## Formation energy and shear modulus for crystals of space group P3m1 that contain carbon

Below are the formation energy and shear modulus of 13 crystals of space group P3m1 that contain carbon. These were computed, not measured. We used PET-MAD-S 1.6 as run in UPET.

| crystal | formation energy (eV/atom) | shear modulus (GPa) |
|---|---|---|
| SnPbC2 | 1.092 | 71.5 |
| GePbC2 | 1.060 | 86.8 |
| SiPbC2 | 0.842 | 89.9 |
| NbSi3Ge2C2 | 0.301 | 45.4 |
| Ta2SiSnC4 | 0.195 | 72.5 |
| Mo3Si5C8 | 0.088 | 110.3 |
| TaNb2Si3C6 | -0.126 | 114.3 |
| TaSi5C6 | -0.227 | 146.8 |
| TaW2Mo2C5 | -0.247 | 198.6 |
| Ta3MoC2 | -0.571 | 109.7 |
| Zr3Mo3C2N4 | -0.769 | 150.0 |
| Ta2WCN2 | -0.873 | 206.3 |
| Ti2W3CN4 | -0.918 | 181.7 |

- A higher shear modulus generally went with a lower formation energy. This was a tendency, not a strict rule.
- An exception appeared with GePbC2. Its shear modulus of 86.8 GPa exceeded the 45.4 GPa of NbSi3Ge2C2. Its formation energy of 1.060 eV/atom was nonetheless higher than that of NbSi3Ge2C2, which was 0.301 eV/atom.
- Likewise, SiPbC2 did not follow the pattern when set against Ta2SiSnC4. Its shear modulus was higher: 89.9 GPa compared with 72.5 GPa. Its formation energy was nevertheless higher: 0.842 eV/atom compared with 0.195 eV/atom.
- The formation energy ranged from -0.918 eV/atom for Ti2W3CN4 to 1.092 eV/atom for SnPbC2.